Below are maximum zone-centre phonon frequency without LO shift and minimum optical phonon frequency of 6 crystals of space group Cmm2. All values were calculated with r2SCAN using the unnamed plane-wave code.

```
crystal   max. phonon at Γ, no LO shift (cm⁻¹)  min. optical phonon at Γ (cm⁻¹)
Nb2MoO8                                    951                           -309.1
V2MoO8                                    1007                           -134.3
Ta2MoO8                                    969                           -331.9
Si5Sn2Pb                                   422                             48.2
TaNbW2                                     213                             90.3
TaWMo2                                     250                            102.2
```

A higher minimum optical phonon frequency tends to go with a lower maximum zone-centre phonon frequency without LO shift in this set. Counterexample: V2MoO8, minimum optical phonon frequency -134.3 cm⁻¹, maximum zone-centre phonon frequency without LO shift 1007 cm⁻¹, against Nb2MoO8, minimum optical phonon frequency -309.1 cm⁻¹, maximum zone-centre phonon frequency without LO shift 951 cm⁻¹. The minimum optical phonon frequency is higher for V2MoO8, the maximum zone-centre phonon frequency without LO shift higher. Where the phonon table shows a negative frequency, read it as imaginary. The structure in that form is not stable.